The following 11 crystals that contain germanium are shown with band gaps. The calculations used HSE03 and were run in VASP. Before these calculations, all crystal structures had been relaxed with PBEsol. The mean atomic mass comes from the chemical formula, not from the calculations.

\begin{tabular}{lrr}
\hline
crystal & mean atomic mass (u) & band gap (eV) \\
\hline
Si3GeC2 (C222\_1) & 30 & 0.79 \\
ZrSiGeO6 (P2) & 32 & 6.01 \\
GeSnO4 (P2\_1/m) & 43 & 2.89 \\
Si3GeO8 (C2) & 24 & 6.44 \\
SiGe7 (P3m1) & 67 & 0.57 \\
MgGeN2 (Pna2\_1) & 31 & 3.88 \\
Hf2Si2GeSnN8 (Pm) & 51 & 2.96 \\
Ge2TeS (Cm) & 76 & 0.63 \\
CoGe (P2\_13) & 66 & 0.00 \\
ZrTiGe2O6 (Pmm2) & 38 & 2.26 \\
Si2GeSb4 (P2\_1/m) & 88 & 0.00 \\
\hline
\end{tabular}

The mean band gap is 4.40 eV for the 4 crystals that contain oxygen and 1.26 eV for the rest. A larger band gap goes with a lower mean atomic mass in most cases here. Hf2Si2GeSnN8 and Si3GeC2 go against this. The band gap of Hf2Si2GeSnN8 is larger, 2.96 eV against 0.79 eV. Yet its mean atomic mass is higher, 51 u against 30 u.